### Surface energy, band gap, electron affinity and mean nearest-neighbour distance of films that contain phosphorus

Unnamed-code calculations with r2SCAN give the surface energy, band gap, electron affinity and mean nearest-neighbour distance listed here for 10 films that contain phosphorus.

```
crystal	crystal structure	film	surface energy (J/m²)	band gap (eV)	electron affinity (eV)	mean nearest-neighbour distance (Å)
Cd2SiSnP4(100)	I-4	11.5 Å	0.90	1.1	4.061	2.36
Al2In2PN3(010)	Cm	3.5 Å	0.92	2.3	3.535	1.91
CsCd4P3(11-20)	R-3m	10.9 Å	0.45	0.5	3.591	2.71
SrCaZn4P4(010)	C2/m	6.0 Å	0.84	1.1	3.108	2.49
AlGa2In3P6(100)	C2	12.0 Å	0.77	1.6	4.022	2.40
Al3GaP2N2(11-20)	P3m1	8.7 Å	0.46	1.4	3.913	2.03
MgZn2P2(11-20)	P-3m1	5.9 Å	0.93	0.9	4.158	2.43
Al2SbP(11-20)	P3m1	14.3 Å	0.53	1.0	3.937	2.43
CaCuP(11-20)	P6_3/mmc	8.0 Å	1.20	1.0	2.693	2.44
CdPbAsP(010)	Cc	4.3 Å	0.46	1.0	4.341	2.55
```

Electron affinity ranges from 2.693 eV for CaCuP(11-20) to 4.341 eV for CdPbAsP(010). The surface energy does not follow the electron affinity in any clear way here.